# Table of maximum zone-centre phonon frequency without LO shift, volume per atom and minimum optical phonon frequency for crystals that contain silver

We look at 9 crystals that contain silver in this table. The maximum zone-centre phonon frequency without LO shift, volume per atom and minimum optical phonon frequency were calculated with optB88-vdW, using SIESTA.

```json
[
  {"crystal": "Li5AgSO2", "structure": "P4/mmm", "max. phonon at Γ, no LO shift (cm⁻¹)": 585, "volume per atom (Å³)": 13.6, "min. optical phonon at Γ (cm⁻¹)": 103},
  {"crystal": "MgAg3", "structure": "Cu3Au type", "max. phonon at Γ, no LO shift (cm⁻¹)": 208, "volume per atom (Å³)": 17.9, "min. optical phonon at Γ (cm⁻¹)": 99},
  {"crystal": "Ag3Au", "structure": "Cu3Au type", "max. phonon at Γ, no LO shift (cm⁻¹)": 166, "volume per atom (Å³)": 17.9, "min. optical phonon at Γ (cm⁻¹)": 95},
  {"crystal": "Ag3Sn", "structure": "Cu3Au type", "max. phonon at Γ, no LO shift (cm⁻¹)": 147, "volume per atom (Å³)": 19.6, "min. optical phonon at Γ (cm⁻¹)": 87},
  {"crystal": "MgAgPdSn", "structure": "F-43m", "max. phonon at Γ, no LO shift (cm⁻¹)": 214, "volume per atom (Å³)": 18.5, "min. optical phonon at Γ (cm⁻¹)": 78},
  {"crystal": "ZnAgPt2", "structure": "Pmmm", "max. phonon at Γ, no LO shift (cm⁻¹)": 199, "volume per atom (Å³)": 15.8, "min. optical phonon at Γ (cm⁻¹)": 76},
  {"crystal": "AlAg2BS4", "structure": "I-4", "max. phonon at Γ, no LO shift (cm⁻¹)": 598, "volume per atom (Å³)": 19.3, "min. optical phonon at Γ (cm⁻¹)": 23},
  {"crystal": "La2TlCdAg4", "structure": "P4/mmm", "max. phonon at Γ, no LO shift (cm⁻¹)": 143, "volume per atom (Å³)": 23.7, "min. optical phonon at Γ (cm⁻¹)": -28},
  {"crystal": "Ag3AuCl4", "structure": "P-43m", "max. phonon at Γ, no LO shift (cm⁻¹)": 205, "volume per atom (Å³)": 27.5, "min. optical phonon at Γ (cm⁻¹)": -34}
]
```

The largest volume per atom belongs to Ag3AuCl4 (27.5 Å³). The smallest volume per atom belongs to Li5AgSO2 (13.6 Å³). The minimum optical phonon frequency and the volume per atom mostly move in opposite directions here. Where the minimum optical phonon frequency is higher, the volume per atom is usually smaller. The tendency does not always hold. For Ag3Sn the minimum optical phonon frequency is 87 cm⁻¹, for ZnAgPt2 it is 76 cm⁻¹. The volume per atom of Ag3Sn is 19.6 Å³, which is larger than the 15.8 Å³ of ZnAgPt2. In the phonon table, watch for negative numbers. Each one stands for an imaginary frequency. If any appear, the structure is not stable in this form.